Results for crystals that contain aluminium: estimated Vickers hardness and density

The table lists the estimated Vickers hardness and density of 13 crystals that contain aluminium, calculated with PET-OMat-S in UPET 0.3.1.

```
crystal	estimated Vickers hardness (GPa)	density (g/cm³)
Al2GaInSb4 (Cm)	3.68	4.76
Al3GaInSb5 (Pm)	3.75	4.62
Al4In4Sb5As3 (Pmm2)	3.79	4.77
Al3GaSb4 (Amm2)	4.33	4.39
Al2InAs3 (Cmc2_1)	5.04	4.30
AlGa6SbAs6 (Cm)	5.51	4.89
Al4GaAs5 (Imm2)	6.01	3.89
Al5As3P2 (I-4m2)	6.33	3.12
Al2InB3SbAs5 (Cm)	7.12	4.76
Al5AsP3N (Imm2)	7.40	2.81
Al3GaB2As5P (Cm)	7.55	4.08
Al3GaB2As4P2 (Cm)	7.61	3.87
Al5B2N7 (R3m)	15.18	3.23
```

A higher estimated Vickers hardness mostly goes with a lower density. An exception is seen for AlGa6SbAs6 and Al3GaInSb5: AlGa6SbAs6 has the higher estimated Vickers hardness of the two (5.51 GPa against 3.75 GPa), yet its density is higher (4.89 g/cm³ against 4.62 g/cm³). Another exception is given by Al2InB3SbAs5 and Al2InAs3. Although Al2InB3SbAs5 has a higher estimated Vickers hardness than Al2InAs3, 7.12 GPa versus 5.04 GPa, a density of 4.76 g/cm³ is computed for it, which is higher than the 4.30 g/cm³ of Al2InAs3. Of the crystals listed, AlGa6SbAs6 has the highest density, at 4.89 g/cm³, and Al5AsP3N the lowest, at 2.81 g/cm³.